# Table of maximum shift of a host atom and outward shift of the neighbours for point defects in crystals that contain gallium

This exercise uses calculated data for 16 point defects in crystals that contain gallium. The table gives maximum shift of a host atom and outward shift of the neighbours, obtained with r2SCAN+D4 in the unnamed code.

```
crystal         crystal structure                                                                                       defect  max. shift of a host atom (Å)  mean outward shift of neighbours (Å)
GaInP2                       P3m1                                                                 In vacancy, cell of 35 atoms                          0.370                                  −0.3
AlGa2InBiSbAs2                 Pm                                                                 Sb vacancy, cell of 31 atoms                          1.413                                  −0.3
AlGa6P4N3                     R3m                                              N-on-P antisite (site 2 of 4), cell of 56 atoms                          0.359                                  −0.3
Ga3In2P3S3                   Pmm2                                                   P vacancy (next to 4 Ga), cell of 32 atoms                          0.555                                  −0.2
Ga4In3As2P5                    Cm                                                    P vacancy (site 3 of 5), cell of 27 atoms                          0.474                                  −0.2
Ga2InAu2                 P6_3/mmc                                                                 Au vacancy, cell of 29 atoms                          0.317                                  −0.2
Zn3Ga2Se6                      R3                                                   Ga vacancy (site 1 of 2), cell of 43 atoms                          0.187                                  −0.2
Ga3InS4                      P3m1                                                    S vacancy (site 3 of 4), cell of 31 atoms                          0.141                                  −0.1
Ga4P3N                      P-4m2                                                    P vacancy (site 1 of 2), cell of 31 atoms                          0.134                                  −0.1
NaLiGa8                      C2/m                                                   Ga vacancy (site 4 of 4), cell of 29 atoms                          0.271                                  −0.1
AlGa3AsN3                    P3m1                                                    N vacancy (site 3 of 6), cell of 47 atoms                          0.235                                  −0.1
Ga5As4P                      Imm2                                             P-on-As antisite (site 2 of 2), cell of 30 atoms                          0.066                                  −0.1
AlGa3P2N2                    P3m1  Al-on-Ga antisite (site 1 of 3), +2.4% biaxial strain in the (0001) plane, cell of 32 atoms                          0.063                                  −0.1
Ga5InN6                      P3m1                                                    N vacancy (site 5 of 6), cell of 47 atoms                          0.129                                   0.0
AlGaO3                        R3c                                                          Ga-on-Al antisite, cell of 40 atoms                          0.061                                   0.0
AlGa3In2N6                   P3m1                                                   Ga vacancy (site 1 of 3), cell of 35 atoms                          0.343                                   0.2
```

A tendency appears when we sort by the outward shift of the neighbours. As the outward shift of the neighbours becomes larger, the maximum shift of a host atom mostly becomes smaller. An example against the trend is the Ga vacancy in AlGa3In2N6 compared with the P vacancy in Ga4P3N. With 0.2 Å against −0.1 Å, the Ga vacancy in AlGa3In2N6 has the larger outward shift of the neighbours. Its maximum shift of a host atom, however, is larger: 0.343 Å against 0.134 Å.

Next, compare the P vacancy in Ga3In2P3S3 with the N-on-P antisite in AlGa6P4N3. This comparison also goes against the tendency. The outward shift of the neighbours is −0.2 Å for the P vacancy in Ga3In2P3S3 and −0.3 Å for the N-on-P antisite in AlGa6P4N3, so the outward shift of the neighbours of the P vacancy in Ga3In2P3S3 is larger. The maximum shift of a host atom is 0.555 Å for the P vacancy in Ga3In2P3S3 and 0.359 Å for the N-on-P antisite in AlGa6P4N3. Thus the maximum shift of a host atom of the P vacancy in Ga3In2P3S3 is larger than that of the N-on-P antisite in AlGa6P4N3. The mean maximum shift of a host atom depends on the group. It is 0.547 Å for the 4 crystals that contain arsenic. It is 0.244 Å for those that do not. The largest maximum shift of a host atom in the table belongs to the Sb vacancy in AlGa2InBiSbAs2, at 1.413 Å. The smallest belongs to the Ga-on-Al antisite in AlGaO3, at 0.061 Å.